Here are mean nearest-neighbour distance and density for 15 crystals that contain palladium. The calculations used optB88-vdW and were carried out in VASP 6.6.1. The mean atomic mass is derived from the formula, not from the calculations.

```
crystal     structure  mean nearest-neighbour distance (Å)  mean atomic mass (u)  density (g/cm³)
Ta3Pd           Pm-3n                               2.6704                   162            15.44
Pd5Pt3           R-3m                               2.7907                   140            15.06
CuAuPd2          P3m1                               2.6939                   118            12.87
Zr2PdSb3        P-4m2                               2.9306                   109             7.94
InPd5           P-62m                               2.8070                   108            11.19
PdPt3Si3Ge         Pm                               2.4540                   106            11.10
PdRu          WC type                               2.7272                   104            11.92
Ti2PdPtGe2      P-4m2                               2.5820                    90             8.43
GaPd5P         P4/mmm                               2.5345                    90             9.90
PdPtSi2        P2_1/m                               2.4473                    89             9.63
PdSe2          P2_1/c                               2.4609                    88             6.53
PdSe2            Pa-3                               2.5168                    88             7.10
PdSe2            Pnnm                               2.5248                    88             6.89
NiPdSi2          Pmm2                               2.3813                    55             6.89
LiAl2Pd       Heusler                               2.6427                    42             4.89
```

Where the mean atomic mass is higher, the density is usually higher too. Compare Zr2PdSb3 with PdRu. The mean atomic mass of Zr2PdSb3, 109 u, is higher than the 104 u of PdRu. The density of Zr2PdSb3, 7.94 g/cm³, is lower than the 11.92 g/cm³ of PdRu. This goes against the tendency. Zr2PdSb3 is less dense than PdRu despite heavier atoms. The reason is volume. Each atom of Zr2PdSb3 occupies 22.81 Å³, and each atom of PdRu occupies 14.45 Å³.